Covered here: 13 crystals that contain selenium, each with its minimum direct gap and effective hole mass as calculated by HSE06 in the unnamed plane-wave code.

| crystal | minimum direct gap (eV) | hole mass (mₑ) |
|---|---|---|
| AlInCu2SeS3 (P1) | 1.93 | 0.5 |
| Al4GeSb2Se (I-42m) | 1.38 | 0.2 |
| Zn5Te2Se3 (R3m) | 1.47 | 0.3 |
| MgSe (zinc blende) | 3.60 | 0.5 |
| PbSe (rock salt) | 0.78 | 0.1 |
| GeSe2 (I-42d) | 2.81 | 0.5 |
| ScAgSe2 (I-42d) | 2.98 | 1.5 |
| AlTlCu2SeS3 (P1) | 1.18 | 0.4 |
| AlGaCu2SeS3 (P1) | 2.38 | 0.5 |
| ScZnAsSe (R3m) | 2.65 | 1.5 |
| InCu2BSe4 (I-4) | 1.77 | 0.4 |
| KInSe2 (R-3m) | 2.18 | 0.5 |
| MgGaInSe4 (R3m) | 0.49 | 0.5 |

At 3.60 eV, the minimum direct gap of MgSe is the largest listed. MgGaInSe4 sits at the other end with 0.49 eV. In general, a larger minimum direct gap goes with a larger effective hole mass in this table.

For Zn5Te2Se3 (minimum direct gap 1.47 eV, effective hole mass 0.3 mₑ) and MgGaInSe4 (minimum direct gap 0.49 eV, effective hole mass 0.5 mₑ), the tendency fails: the larger minimum direct gap belongs to Zn5Te2Se3, yet its effective hole mass is smaller. Also against the trend: MgSe has a larger minimum direct gap than ScZnAsSe (3.60 eV vs. 2.65 eV) but a smaller effective hole mass (0.5 mₑ vs. 1.5 mₑ). Along the series AlGaCu2SeS3 2.38 eV, AlInCu2SeS3 1.93 eV, AlTlCu2SeS3 1.18 eV, only one element changes, moving down its group, and the minimum direct gap falls at each step.